**The volume per atom and net spin moment per atom of crystals of space group Fm-3m**

For 10 crystals of space group Fm-3m, the table gives the volume per atom and net spin moment per atom as calculated with PBE. The calculations were run in VASP.

```
crystal,volume per atom (Å³),net moment per atom (μB)
Na6MnCl8,24.19,0.333
Rb2KFeF6,18.43,0.500
V6Ga16Ni7,14.19,0.257
Zr6Ni16SiAs6,13.47,0.000
Hf6Co16Ge7,13.16,0.000
Sc6Ni16Si7,12.85,0.000
FeNi3,11.20,1.111
Ni21Pb2B6,10.38,0.021
Ni21Pb2C6,10.11,0.000
Hf2Co21C6,9.80,0.620
```

There is no clear connection here between the net spin moment per atom and the volume per atom.